Computed surface energy and mean nearest-neighbour distance for films with (110) faces

The table lists the surface energy and mean nearest-neighbour distance of 10 films with (110) faces, calculated with PET-OMAD-S in UPET.

```
crystal       crystal structure    film  surface energy (J/m²)  mean nearest-neighbour distance (Å)
Pd8Mo(110)               I4/mmm   5.8 Å                    1.7                                2.657
ScBi(110)             rock salt  10.5 Å                    1.0                                2.922
HfSi2(110)                 Cmcm   3.6 Å                    2.1                                2.483
GaSb(110)           zinc blende   8.6 Å                    0.5                                2.639
HfSnS4(110)                Imma  10.3 Å                    0.5                                2.468
InN(110)            zinc blende   3.6 Å                    1.2                                2.051
Cs2NiF6(110)              Fm-3m  12.5 Å                    0.1                                2.069
MgS(110)              rock salt   9.2 Å                    1.0                                2.510
W3Mo2(110)                 C2/m   8.4 Å                    3.5                                2.596
ZnBeO2(110)               I-42d   4.6 Å                    1.3                                1.642
```

The surface energy ranges from 0.1 J/m² for Cs2NiF6(110) to 3.5 J/m² for W3Mo2(110). Across these crystals, knowing the surface energy tells little about the mean nearest-neighbour distance.